Crystals that contain manganese: net spin moments per atom

Calculations with WC in FLEUR MaX-R8.1 gave the net spin moments per atom of 10 crystals that contain manganese. The table shows the results. The crystal structures had been relaxed with PBEsol before these calculations. The column for mean atomic mass does not come from the calculations. It is taken from the formula.

| crystal | structure | net moment per atom (μB) | mean atomic mass (u) |
|---|---|---|---|
| Mn2CoNi12Pt | I4/mmm | 0.96 | 66.8 |
| MnTe | Cmcm | 0.00 | 91.3 |
| MnCo4Ni2Pt | I4/mmm | 1.35 | 75.4 |
| MnCuO2 | C2/m | 0.99 | 37.6 |
| Mn3Ge | Cu3Au type | 1.25 | 59.4 |
| MnFeNiPt | P4/mmm | 1.74 | 91.1 |
| NbMnSi | P-62m | 0.21 | 58.6 |
| MgMn6InC2 | Fm-3m | 0.93 | 49.3 |
| MnGa2O4 | spinel | 0.71 | 36.9 |
| Mn2CoNi12Pd | I4/mmm | 0.95 | 61.2 |

The mean atomic mass and the net spin moment per atom show no clear relation in this table. The net spin moment per atom ranges from 0.00 μB for MnTe to 1.74 μB for MnFeNiPt.

These calculations do not show whether all of these crystals can be made. Some exist only on paper.